Calculated band gap, surface energy, mean nearest-neighbour distance and ionisation energy for a set of films with (10-10) faces

The table below lists the band gap, surface energy, mean nearest-neighbour distance and ionisation energy of 16 films with (10-10) faces. All values were calculated with PBEsol in GPAW.

| crystal | crystal structure | film | band gap (eV) | surface energy (J/m²) | mean nearest-neighbour distance (Å) | ionisation energy (eV) |
|---|---|---|---|---|---|---|
| CuI(10-10) | wurtzite | 14.5 Å | 1.4 | 0.156 | 2.547 | 4.644 |
| HgTe(10-10) | wurtzite | 15.9 Å | 0.2 | 0.155 | 2.784 | 4.862 |
| BP(10-10) | wurtzite | 16.5 Å | 0.4 | 1.677 | 1.926 | 4.893 |
| InP(10-10) | wurtzite | 14.4 Å | 0.9 | 0.610 | 2.512 | 5.140 |
| CdTe(10-10) | wurtzite | 11.9 Å | 1.2 | 0.247 | 2.757 | 5.256 |
| KAgBr2(10-10) | P-3m1 | 14.7 Å | 2.0 | 0.136 | 2.901 | 5.332 |
| ZnTe(10-10) | wurtzite | 3.7 Å | 2.2 | 0.267 | 2.558 | 5.376 |
| AlAs(10-10) | wurtzite | 10.4 Å | 1.5 | 0.709 | 2.425 | 5.380 |
| CuCl(10-10) | wurtzite | 9.7 Å | 1.2 | -0.093 | 2.261 | 5.448 |
| CdSe(10-10) | wurtzite | 3.7 Å | 1.7 | 0.274 | 2.560 | 5.608 |
| RbZnBr3(10-10) | P6_3/mmc | 19.1 Å | 3.1 | 0.086 | 2.788 | 5.645 |
| AlP(10-10) | wurtzite | 10.0 Å | 1.7 | 0.871 | 2.325 | 5.722 |
| CsCdBr3(10-10) | P6_3/mmc | 19.8 Å | 3.0 | 0.080 | 2.950 | 5.731 |
| MgTe(10-10) | wurtzite | 15.8 Å | 2.4 | 0.332 | 2.750 | 5.888 |
| CsICl2(10-10) | R-3m | 7.2 Å | 2.1 | 0.102 | 2.774 | 5.900 |
| MgZnSe2(10-10) | P6_3mc | 3.5 Å | 2.5 | 0.362 | 2.395 | 5.975 |

In general, the band gap tends to be larger where the ionisation energy is higher. One deviation concerns CsICl2(10-10) and RbZnBr3(10-10). The ionisation energy is higher for CsICl2(10-10), at 5.900 eV against 5.645 eV, but the band gap of CsICl2(10-10), 2.1 eV, is smaller than that of RbZnBr3(10-10), 3.1 eV. AlP(10-10) and CsCdBr3(10-10) have nearly the same ionisation energy, 5.722 eV and 5.731 eV, yet their band gaps differ clearly, at 1.7 eV and 3.0 eV.